This page collects the calculated outward shift of the neighbours and defect formation energy of 12 point defects in crystals that contain lanthanum, obtained with PBE in the unnamed code.

| crystal | crystal structure | defect | mean outward shift of neighbours (Å) | defect formation energy (eV) |
|---|---|---|---|---|
| La4Ti3O12 | R-3 | Ti-on-La antisite (9-fold site), cell of 38 atoms | −0.12 | 3.264 |
| LaIrSi3 | I4mm | Ir vacancy, cell of 24 atoms | −0.06 | 3.639 |
| La2Lu2Y2O9 | P3m1 | Lu-on-Y antisite (site 1 of 2), cell of 45 atoms | −0.05 | 0.289 |
| La3Mg3Ga2Tl | P3 | La-on-Mg antisite, cell of 27 atoms | 0.07 | 0.861 |
| LaMo6S8 | R-3 | La-on-Mo antisite, cell of 30 atoms | 0.10 | 0.233 |
| KLaTi2O6 | P4/mmm | Ti vacancy, cell of 39 atoms | 0.13 | 14.405 |
| La2Ti2O7 | Cmc2_1 | La vacancy (7-fold site), cell of 43 atoms | 0.16 | 12.497 |
| NaSr2LaTi4O12 | P-42m | Na-on-Ti antisite, cell of 40 atoms | 0.17 | 10.910 |
| LaYTa2O8 | C2 | Y-on-Ta antisite (site 1 of 2), cell of 24 atoms | 0.27 | 4.005 |
| LaCu2Ge2 | I4/mmm | La-on-Cu antisite, cell of 25 atoms | 0.31 | 2.429 |
| La2ZnNiSb4 | P-4m2 | Sb-on-Ni antisite, cell of 32 atoms | 0.31 | 2.236 |
| LaRh3B2 | P6/mmm | Rh-on-B antisite, cell of 36 atoms | 0.31 | 1.727 |

The defect formation energy says little about the outward shift of the neighbours in this set of crystals.

Only neutral defects are considered, and the pure elements serve as the source and sink for exchanged atoms.